Here we look at 17 crystals of space group P4/mmm that contain rhodium. Their mean nearest-neighbour distance and density were calculated with PET-MAD-S 1.6, using UPET, and are collected in the table. The mean atomic mass is not a result of the calculations. It follows directly from the chemical formula.

\begin{tabular}{lrrr}
\hline
crystal & mean atomic mass (u) & mean nearest-neighbour distance (Å) & density (g/cm³) \\
\hline
Al2Rh & 52.29 & 2.532 & 5.231 \\
Al4PtRh & 67.65 & 2.546 & 6.603 \\
Al2RhRu & 64.49 & 2.582 & 8.084 \\
Al2RhIr & 87.27 & 2.584 & 10.848 \\
Al2PtRh & 87.99 & 2.613 & 10.528 \\
RhRu & 101.99 & 2.662 & 12.485 \\
TiRh & 75.39 & 2.692 & 8.439 \\
Al5RhW2 & 75.69 & 2.694 & 8.462 \\
RhIr & 147.56 & 2.703 & 17.526 \\
PtRh & 149.00 & 2.732 & 17.042 \\
RhW & 143.38 & 2.743 & 16.266 \\
NbPtRh2 & 123.45 & 2.744 & 13.864 \\
Nb6PtRh & 106.93 & 2.746 & 10.249 \\
Ta6PtRh & 172.96 & 2.762 & 16.758 \\
PtRhMo6 & 109.21 & 2.775 & 11.881 \\
NbRh & 97.91 & 2.785 & 10.377 \\
PtRhW6 & 175.13 & 2.787 & 18.848 \\
\hline
\end{tabular}

Crystals with a higher mean atomic mass mostly have a larger mean nearest-neighbour distance as well. Not every pair follows this. Although RhIr has a higher mean atomic mass than NbRh (147.56 u against 97.91 u), its mean nearest-neighbour distance is smaller (2.703 Å against 2.785 Å). Looking down the mean nearest-neighbour distance column, the largest value belongs to PtRhW6 (2.787 Å) and the smallest to Al2Rh (2.532 Å).